For 13 crystals that contain tin, the minimum direct gaps were computed with PBE. The program used was VASP. The table summarises the results. It should be mentioned that the crystal structures were taken from an earlier relaxation with PBEsol. The mean atomic mass given in the table is not a result of the calculations. It follows directly from the chemical formula.

| crystal | minimum direct gap (eV) | mean atomic mass (u) |
|---|---|---|
| Hf2SiSnO8 (I-4m2) | 3.6 | 53 |
| Sr2HfSnO6 (P4/mmm) | 3.2 | 57 |
| SnSiO4 (P6_3mc) | 3.0 | 35 |
| HfTiSiSnO8 (I-4m2) | 2.8 | 42 |
| ZrHf2SnO8 (Pmm2) | 2.7 | 58 |
| NaLaSn2O6 (P4/mmm) | 2.3 | 50 |
| Hf2SnO6 (Immm) | 2.1 | 64 |
| Hf2GeSnO8 (Immm) | 2.0 | 56 |
| BaSnO3 (cubic perovskite) | 1.4 | 61 |
| Ge3SnS4 (Cm) | 0.9 | 58 |
| Si2Ge3Sn (Imm2) | 0.6 | 65 |
| SnSe2 (Fd-3m) | 0.4 | 92 |
| Ge2SnTe3 (Cm) | 0.4 | 108 |

- The table suggests an inverse connection between mean atomic mass and minimum direct gap. Crystals with a higher mean atomic mass usually show a smaller minimum direct gap.
- Not every crystal fits this picture. For Sr2HfSnO6 the mean atomic mass is 57 u, which is higher than the 50 u of NaLaSn2O6, but for NaLaSn2O6 the minimum direct gap is 2.3 eV, and that of Sr2HfSnO6, 3.2 eV, is larger.
- Averaged over the 9 crystals that contain oxygen, the minimum direct gap comes to 2.6 eV, compared with 0.6 eV for the others.
- For Sr2HfSnO6 the mean atomic mass is 57 u and for Ge3SnS4 it is 58 u, almost the same value. The minimum direct gap, on the other hand, is 3.2 eV for Sr2HfSnO6 and 0.9 eV for Ge3SnS4.

Whether all of these crystals can be made is a question that calculations of this kind do not answer. Some of them exist only on paper.